**Table of volume per atom and shear modulus for crystals of space group Amm2 that contain sulfur**

Here are 10 crystals of space group Amm2 that contain sulfur. The volume per atom and shear modulus in each row come from SevenNet-0 calculations run in SevenNet.

| crystal | volume per atom (Å³) | shear modulus (GPa) |
|---|---|---|
| Cd4TeSeS2 | 29.53 | 12.6 |
| MgHg3Se2S2 | 27.97 | 12.6 |
| Li2Ga4CuAgS8 | 20.35 | 22.9 |
| Ag2Au2SeS | 23.12 | 9.2 |
| ZrHfS3O | 19.84 | 40.5 |
| Cd2SeSO8 | 14.56 | 20.5 |
| Mg2SeSO8 | 12.14 | 38.5 |
| Zr3HfS8 | 20.70 | 19.4 |
| Ti2Pb2SO5 | 15.88 | 29.4 |
| MgCd3Se2S2 | 27.27 | 13.7 |

The volume per atom ranges from 12.14 Å³ for Mg2SeSO8 up to 29.53 Å³ for Cd4TeSeS2. Crystals with a higher shear modulus mostly have a smaller volume per atom. Compare ZrHfS3O and Cd2SeSO8. The shear modulus of ZrHfS3O is higher, 40.5 GPa against 20.5 GPa, but its volume per atom is larger: 19.84 Å³ against 14.56 Å³. If we group by whether the crystals contain oxygen, the 4 that do average 15.61 Å³ in volume per atom, and the others 24.82 Å³.

Some of these crystals exist only on paper, and calculations like these do not tell whether all of them can be made.